Crystals that contain mercury: Young's modulus and mean nearest-neighbour distance

Table lists 9 crystals that contain mercury with Young's modulus and mean nearest-neighbour distance, calculated with PET-MAD-S 1.6 in UPET 0.3.1.

```
crystal              Young's modulus (GPa)  mean nearest-neighbour distance (Å)
Zn2Cd2HgS5 (Cm)                      56.30                                 2.42
Hg2PbTeSe2 (Immm)                    50.68                                 2.86
Zn2CdHgTe4 (Cm)                      43.04                                 2.70
Mg2ZnHgTe4 (R3m)                     38.90                                 2.75
Hg2SnS3 (Immm)                       35.87                                 2.76
Mg4Cd5HgTe10 (C222)                  29.75                                 2.81
AuHgSn8 (C222)                       28.02                                 2.92
CsHg4As3 (P4/mmm)                    25.15                                 2.90
Cs4Hg2TeS3 (Pm)                      10.31                                 2.86
```

In most rows a larger mean nearest-neighbour distance goes with a lower Young's modulus. Counterexample: mean nearest-neighbour distance of Hg2PbTeSe2 is larger than that of Hg2SnS3 (2.86 Å, 2.76 Å), yet the Young's modulus of Hg2PbTeSe2 is higher (50.68 GPa, 35.87 GPa). Of all entries, AuHgSn8 has the largest mean nearest-neighbour distance and Zn2Cd2HgS5 the smallest (2.92 Å and 2.42 Å).